Here are gap between filled and empty levels and maximum atomic spin moment for 6 point defects in crystals that contain gallium. All values come from PBE calculations run in GPAW. Structures come from an earlier relaxation with PBEsol.

| crystal | crystal structure | defect | gap between filled and empty levels (eV) | max. spin moment of an atom (μB) |
|---|---|---|---|---|
| Ga3In2As4P | R3m | As-on-In antisite (next to 1 As and 3 P), cell of 30 atoms | 0.000 | 0.005 |
| AlGaO3 | R-3 | 8.33% N | 0.564 | 0.273 |
| AlGa3O6 | Cm | 16.7% Zn | 0.000 | 0.098 |
| Al3GaO6 | R3 | Ge-doped, cell of 40 atoms | 0.090 | 0.267 |
| GaAlN2 | P3m1 | Ga-on-N antisite (next to 3 Al and 1 Ga), cell of 36 atoms | 0.336 | 0.417 |
| GaN | wurtzite | Ga interstitial, cell of 37 atoms | 0.000 | 0.118 |

Roughly speaking, gap between filled and empty levels follows maximum atomic spin moment: a larger maximum atomic spin moment mostly goes with a larger gap between filled and empty levels. Compare the Ga-on-N antisite in GaAlN2 with AlGaO3 with 8.33% N: maximum atomic spin moment is 0.417 μB and 0.273 μB, gap between filled and empty levels is 0.336 eV and 0.564 eV. So the Ga-on-N antisite in GaAlN2 has the larger maximum atomic spin moment but the smaller gap between filled and empty levels.